# Calculated substitution energy and maximum gap near the Fermi level for germanium-doped crystals that contain oxygen

For each of 15 germanium-doped crystals that contain oxygen, the following table gives the substitution energy and maximum gap near the Fermi level as calculated with PBE in VASP.

| crystal | crystal structure | defect | substitution energy (eV) | max. gap near the Fermi level (eV) |
|---|---|---|---|---|
| Ca2In2O5 | Ima2 | Ge-doped, cell of 36 atoms | 0.138 | 0.968 |
| GaInO3 | C2/m | Ge-doped, cell of 30 atoms | 1.220 | 1.214 |
| MgAlGaO4 | R3m | Ge-doped, cell of 28 atoms | 4.197 | 1.421 |
| ScInO3 | R32 | Ge-doped, cell of 40 atoms | 1.512 | 2.012 |
| Ba2SnO4 | I4/mmm | Ge-doped, cell of 35 atoms | 0.285 | 2.302 |
| ScBO3 | R-3c | Ge-doped, cell of 40 atoms | 4.686 | 2.416 |
| MgGa2O4 | spinel | Ge-doped, cell of 28 atoms | 2.340 | 2.598 |
| La2AlGaO6 | R-3 | Ge-doped, cell of 40 atoms | 2.697 | 2.850 |
| AlGaO3 | R32 | Ge-doped, cell of 40 atoms | 5.701 | 2.893 |
| Ba3Zn3P2TeO14 | P321 | Ge-doped, cell of 46 atoms | 4.843 | 2.915 |
| ScAl2InO6 | R3 | Ge-doped, cell of 40 atoms | 5.526 | 2.933 |
| Al3GaO6 | R-3 | Ge-doped, cell of 40 atoms | 2.747 | 3.043 |
| CsBe2BO3F2 | R32 | Ge-doped, cell of 36 atoms | 4.424 | 3.362 |
| LaAlO3 | I4/mcm | Ge-doped, cell of 40 atoms | 6.242 | 3.551 |
| Si2N2O | Cmc2_1 | Ge-doped, cell of 30 atoms | 2.836 | 4.547 |

- Moving to entries with a larger maximum gap near the Fermi level, one usually finds that the substitution energy is higher as well.
- This does not hold for Ge-doped Si2N2O compared with Ge-doped AlGaO3. With a larger maximum gap near the Fermi level, 4.547 eV versus 2.893 eV, Ge-doped Si2N2O nonetheless has a lower substitution energy, 2.836 eV versus 5.701 eV.
- A further counterexample is given by Ge-doped MgGa2O4 relative to Ge-doped MgAlGaO4. Here the larger maximum gap near the Fermi level belongs to Ge-doped MgGa2O4 (2.598 eV vs. 1.421 eV), and yet Ge-doped MgGa2O4 has a lower substitution energy, 2.340 eV as opposed to 4.197 eV.
- Close agreement in maximum gap near the Fermi level between Ge-doped La2AlGaO6 (2.850 eV) and Ge-doped AlGaO3 (2.893 eV) is not matched by their substitution energy, which is 2.697 eV and 5.701 eV.
- A mean substitution energy of 4.518 eV is found for the 6 entries that contain aluminium, while the remaining entries give 2.476 eV.

All defects are treated as neutral. Their energies are given for atoms exchanged with the pure elements.